Data on crystals of four elements: density of states near the Fermi level and net spin moment per atom

The following data cover 18 crystals of four elements. Their density of states near the Fermi level and net spin moment per atom were calculated with PBE, using FLEUR. Each structure had first been relaxed with LDA. The mean atomic mass is not a calculated result but follows from the formula.

```
crystal	mean atomic mass (u)	DOS within 0.2 eV of the Fermi level (states/eV per atom)	net moment per atom (μB)
Sm2YZn4Cd (R-3m)	95.44	1.9	1.505
MnFeCo3Pd3 (Pmmm)	75.86	1.1	1.428
MnFeCo3Pt3 (Pmmm)	109.10	1.2	1.266
FeCoNi4Pt2 (Pmmm)	92.46	1.2	1.025
Fe2CoPtB2 (Fmm2)	64.55	0.8	0.839
Mn6ZnGeC2 (P4/mmm)	49.17	0.7	0.767
Fe2Ni4SiGe (P4/mmm)	55.90	1.1	0.733
Fe2Pd4SiGe (P4/mmm)	79.76	0.9	0.725
Fe2CoNiB2 (Fmm2)	41.82	1.0	0.684
Mn2Al2SnPb (P4mm)	81.62	0.6	0.555
Mn2Al2GePb (P4mm)	73.94	0.6	0.549
CoNiPt2Si2 (R-3m)	93.99	0.7	0.308
TiMnPb2O6 (P4/mmm)	61.32	0.1	0.301
CsKMoF6 (F-43m)	42.44	0.8	0.222
VCu2BrN2 (P-6m2)	47.66	0.6	0.128
Fe2CoNiB4 (Pm)	34.07	0.5	0.124
LaMn2BiSb (P3m1)	115.91	0.6	0.032
RbInCuN2 (P-4m2)	58.37	0.9	0.000
```

- The largest net spin moment per atom in the table belongs to Sm2YZn4Cd, at 1.505 μB, and the smallest to RbInCuN2, at 0.000 μB.
- Crystals with a larger net spin moment per atom tend to have a higher density of states near the Fermi level as well.
- Compare Mn2Al2SnPb with RbInCuN2: the net spin moment per atom is 0.555 μB for Mn2Al2SnPb and 0.000 μB for RbInCuN2, so larger for Mn2Al2SnPb, whereas the density of states near the Fermi level of Mn2Al2SnPb, 0.6 states/eV per atom, is lower than that of RbInCuN2, 0.9 states/eV per atom.
- For the 8 crystals that contain iron, the net spin moment per atom averages 0.853 μB. The remaining entries average 0.437 μB.